Density of states near the Fermi level, transverse speed of sound and longitudinal speed of sound for crystals that contain oxygen: calculated values

For 6 crystals that contain oxygen, we calculated density of states near the Fermi level, transverse speed of sound and longitudinal speed of sound with PBE as implemented in VASP, and the results are collected below.

| crystal | structure | DOS within 0.2 eV of the Fermi level (states/eV per atom) | transverse speed of sound (km/s) | longitudinal speed of sound (km/s) |
|---|---|---|---|---|
| TaVO4 | Cmmm | 0.5 | 3.59 | 6.72 |
| Ba2NbRuO6 | Fm-3m | 0.3 | 3.51 | 6.35 |
| YO | rock salt | 0.4 | 3.56 | 6.26 |
| Ba2ZrTaO6 | P4/mmm | 0.2 | 3.51 | 6.21 |
| CaTiTeO2 | P3m1 | 0.2 | 2.47 | 5.04 |
| Yb3SnO | Pm-3m | 0.0 | 2.30 | 3.64 |

For the density of states near the Fermi level, the extremes are TaVO4 (0.5 states/eV per atom) and Yb3SnO (0.0 states/eV per atom). On the whole, the density of states near the Fermi level follows the transverse speed of sound: a crystal with a higher transverse speed of sound usually has a higher density of states near the Fermi level.